The following table covers 11 crystals of space group P6/mmm that contain silicon. It shows their calculated formation energy and volume per atom, obtained with PBEsol in GPAW. The mean atomic mass follows from the formula alone. No calculation of the crystal is needed for it.

| crystal | formation energy (eV/atom) | volume per atom (Å³) | mean atomic mass (u) |
|---|---|---|---|
| Si2Sn | 0.35 | 19.501 | 58 |
| SrTiRu6Si4 | −0.31 | 15.633 | 71 |
| CaSi2 | −0.36 | 19.903 | 32 |
| LaOs3Si2 | −0.39 | 16.619 | 128 |
| SrHfRu6Si4 | −0.43 | 15.716 | 82 |
| SrZrRu6Si4 | −0.45 | 15.769 | 75 |
| VCo6Si6 | −0.57 | 11.334 | 44 |
| NbCo6Si6 | −0.62 | 11.544 | 47 |
| ZrNi6Si6 | −0.66 | 12.074 | 47 |
| LaPd2Si3 | −0.70 | 16.982 | 73 |
| LaIr3SiGe | −0.81 | 16.998 | 136 |

Put the formation energy column next to the volume per atom column and no pattern appears. In this set there is no clear link between them. The series SrTiRu6Si4 15.633 Å³, SrZrRu6Si4 15.769 Å³, SrHfRu6Si4 15.716 Å³ follows one element down its group. The volume per atom does not rise or fall throughout. The largest volume per atom in this set belongs to CaSi2, and the smallest volume per atom belongs to VCo6Si6. Their values are 19.903 Å³ and 11.334 Å³.

Calculations of this kind do not show whether all of these crystals can be made. Some of them exist only on paper.